# Crystals that contain potassium: density of states near the Fermi level and mean nearest-neighbour distance

This table holds calculated values of the density of states near the Fermi level and mean nearest-neighbour distance for 12 crystals that contain potassium. The calculations were done in SIESTA at the LDA level.

```
crystal          structure  DOS within 0.2 eV of the Fermi level (states/eV per atom)  mean nearest-neighbour distance (Å)
KNbCdWO6             F-43m                                                      0.267                                 2.10
KCoF3     cubic perovskite                                                      0.888                                 2.14
KTiSeO                Pmm2                                                      0.599                                 2.21
KYNb2O6              I-42m                                                      0.372                                 2.10
KNbSe3    cubic perovskite                                                      0.488                                 2.73
KCaNbWO6             F-43m                                                      0.220                                 2.11
KCo2SbAs              I4mm                                                      0.443                                 2.50
KInSeO                Pmm2                                                      0.179                                 2.33
KScNb2O6             I-42m                                                      0.587                                 2.09
KAu5                P6/mmm                                                      0.194                                 2.85
KCuF3     cubic perovskite                                                      0.311                                 2.13
KNbS3     cubic perovskite                                                      0.428                                 2.59
```

The density of states near the Fermi level ranges from 0.179 states/eV per atom for KInSeO up to 0.888 states/eV per atom for KCoF3. In this table, the mean nearest-neighbour distance and the density of states near the Fermi level show no clear relation to each other. The mean nearest-neighbour distance of KCoF3 (2.14 Å) is close to that of KCuF3 (2.13 Å). Their density of states near the Fermi level, however, is quite different, 0.888 states/eV per atom for KCoF3 and 0.311 states/eV per atom for KCuF3.